Computed elastic constant C33 and minimum optical phonon frequency for a set of crystals that contain tin

For 9 crystals that contain tin, the elastic constant C33 and minimum optical phonon frequency were calculated with MACE-MPA-0 in MACE and are given in the table.

| crystal | C33 (GPa) | min. optical phonon at Γ (cm⁻¹) |
|---|---|---|
| GeSn2Pb2 (R3m) | 47 | 13.2 |
| ZnAg2SnO4 (P-3m1) | 204 | 23.7 |
| HfSn3Te8 (R-3m) | 38 | 25.4 |
| Ni3Au3Sn2 (P-6m2) | 173 | 34.6 |
| Au3PdSn4 (P-3m1) | 132 | 37.9 |
| Si6SnPb (P-42m) | 94 | 61.0 |
| SnCO4 (P4/nbm) | 318 | 69.1 |
| Mn3Ga2Co6Sn (P-3m1) | 344 | 86.7 |
| SrAl2SnO6 (R3) | 269 | 136.9 |

Of all entries, SrAl2SnO6 has the highest minimum optical phonon frequency, at 136.9 cm⁻¹, and GeSn2Pb2 the lowest, at 13.2 cm⁻¹. Minimum optical phonon frequency and elastic constant C33 tend to rise together in this table. The tendency fails for Si6SnPb and ZnAg2SnO4. Although Si6SnPb has the higher minimum optical phonon frequency (61.0 cm⁻¹ against 23.7 cm⁻¹), its elastic constant C33 is lower (94 GPa against 204 GPa).